Calculated band gap and volume per atom for crystals of space group R-3

The table lists the band gap and volume per atom of 11 crystals of space group R-3, calculated with r2SCAN+D3(BJ) in VASP. Mean atomic masses are given for reference and follow from the formulae.

| crystal | band gap (eV) | mean atomic mass (u) | volume per atom (Å³) |
|---|---|---|---|
| LaI3 | 3.312 | 130 | 48.1 |
| BiI3 | 2.748 | 147 | 43.6 |
| SbI3 | 2.277 | 126 | 41.6 |
| PI3 | 2.151 | 103 | 39.6 |
| AsI3 | 2.363 | 114 | 38.6 |
| InGeTe3 | 0.872 | 114 | 31.8 |
| CrSiTe3 | 0.606 | 93 | 27.7 |
| CdPSe3 | 1.661 | 76 | 24.7 |
| VSn2Se6 | 0.000 | 85 | 24.2 |
| S | 2.200 | 32 | 23.1 |
| MgGeH6 | 1.032 | 13 | 8.8 |

Where the volume per atom is larger, the band gap is mostly larger too. For InGeTe3 and S the order is different: InGeTe3 has the larger volume per atom (31.8 Å³ versus 23.1 Å³), while its band gap (0.872 eV) is smaller than that of S (2.200 eV). A further exception is CrSiTe3 against MgGeH6. CrSiTe3 has the larger volume per atom (27.7 Å³ against 8.8 Å³), yet its band gap, at 0.606 eV, is smaller than the 1.032 eV of MgGeH6. With one element replaced by the next one down its group each time, the band gap changes direction along the way: PI3 2.151 eV, AsI3 2.363 eV, SbI3 2.277 eV, BiI3 2.748 eV.